In this section we look at 6 crystals of space group P-1 that contain arsenic, whose minimum direct gap, effective electron mass, formation energy and lattice parameter b were calculated with PBEsol in the unnamed plane-wave code and are given in the table below.

| crystal | minimum direct gap (eV) | electron mass (mₑ) | formation energy (eV/atom) | b (Å) |
|---|---|---|---|---|
| CsKAs2F12 | 5.407 | 0.883 | −2.473 | 5.08 |
| RbKAs2F12 | 5.341 | 0.881 | −2.466 | 5.00 |
| KTlAs2F12 | 5.073 | 0.911 | −2.305 | 5.00 |
| NbAsO4 | 2.301 | 1.520 | −2.081 | 7.56 |
| LuAgAs4O12 | 0.766 | 0.430 | −1.377 | 6.56 |
| RuAs4 | 0.660 | 0.395 | −0.191 | 7.56 |

In most cases, a crystal with a larger minimum direct gap has a smaller lattice parameter b, though this should be read as a tendency rather than a strict rule. CsKAs2F12 is one case that doesn't fit. Its minimum direct gap of 5.407 eV is larger than the 5.073 eV of KTlAs2F12. Its lattice parameter b of 5.08 Å is larger than the 5.00 Å of KTlAs2F12. For the 3 crystals that contain potassium, the mean lattice parameter b is 5.03 Å, and for all the others it is 7.23 Å.